### Computed mean nearest-neighbour distance and band gap for crystals of space group Amm2

We calculated the mean nearest-neighbour distance and band gap of 10 crystals of space group Amm2. The method was r2SCAN+rVV10, and the runs were done in the unnamed plane-wave code.

<table>
<tr><th>crystal</th><th>mean nearest-neighbour distance (Å)</th><th>band gap (eV)</th></tr>
<tr><td>V3Rh5</td><td>2.61</td><td>0.00</td></tr>
<tr><td>AlGa3Sb3As</td><td>2.56</td><td>0.00</td></tr>
<tr><td>MnCdCu4Sn2S8</td><td>2.33</td><td>0.24</td></tr>
<tr><td>Ta2Co4Si3Ge</td><td>2.31</td><td>0.00</td></tr>
<tr><td>V2Co4Si3Ge</td><td>2.31</td><td>0.00</td></tr>
<tr><td>ScNbGe2F6</td><td>2.13</td><td>0.00</td></tr>
<tr><td>Ba2ZrGeO6</td><td>2.08</td><td>2.94</td></tr>
<tr><td>Sr2ZrGeO6</td><td>2.05</td><td>3.18</td></tr>
<tr><td>BaNb6O16</td><td>1.97</td><td>2.12</td></tr>
<tr><td>Ca2ZrGeO6</td><td>1.96</td><td>3.76</td></tr>
</table>

Now follow one group down the periodic table: Ca2ZrGeO6 3.76 eV, Sr2ZrGeO6 3.18 eV, Ba2ZrGeO6 2.94 eV. Only one element changes. The band gap falls at each step. Put the mean nearest-neighbour distance next to the band gap. Where the mean nearest-neighbour distance is larger, the band gap is mostly smaller. MnCdCu4Sn2S8 and ScNbGe2F6 break the pattern. The mean nearest-neighbour distance of MnCdCu4Sn2S8 is larger: 2.33 Å against 2.13 Å. But its band gap is larger: 0.24 eV against 0.00 eV. Compare BaNb6O16 and Ca2ZrGeO6. Their mean nearest-neighbour distance is nearly the same, 1.97 Å and 1.96 Å. Their band gap is clearly different, 2.12 eV and 3.76 eV. Take the 4 crystals that contain oxygen as one group. Their band gap averages 3.00 eV. Everything else averages 0.04 eV.